We start from a table of 7 silver interstitials. The columns give the maximum shift of a host atom and defect formation energy, which were obtained from PET-OMat-S calculations run in UPET.

```
crystal	crystal structure	defect	max. shift of a host atom (Å)	defect formation energy (eV)
LiAg3	P6_3/mmc	Ag interstitial, +3% biaxial strain in the (0001) plane, cell of 25 atoms	2.515	1.5
GaInAg9Bi	P3m1	Ag interstitial, cell of 37 atoms	2.521	0.7
InAg3	Cmmm	Ag interstitial, +0.5% biaxial strain in the (110) plane, cell of 33 atoms	1.253	1.9
Ag	fcc	Ag interstitial, cell of 28 atoms	0.408	3.9
Cu7AgO4	P2/m	Ag interstitial, cell of 25 atoms	1.057	1.7
AgP2	P2_1/c	Ag interstitial, cell of 25 atoms	0.785	1.9
Ag3Sb	Pmmn	Ag interstitial, cell of 33 atoms	1.198	1.8
```

In most rows, the defect formation energy is lower when the maximum shift of a host atom is larger. This is a tendency rather than a strict rule. An exception appears with the Ag interstitial in InAg3 and the Ag interstitial in Cu7AgO4. Although the Ag interstitial in InAg3 has the larger maximum shift of a host atom (1.253 Å against 1.057 Å), its defect formation energy of 1.9 eV is higher than the 1.7 eV of the Ag interstitial in Cu7AgO4. Of all the crystals listed, the Ag interstitial in GaInAg9Bi has the largest maximum shift of a host atom, 2.521 Å, while the Ag interstitial in Ag has the smallest, 0.408 Å.

Each defect is neutral, and any atom added or removed is exchanged with its pure element.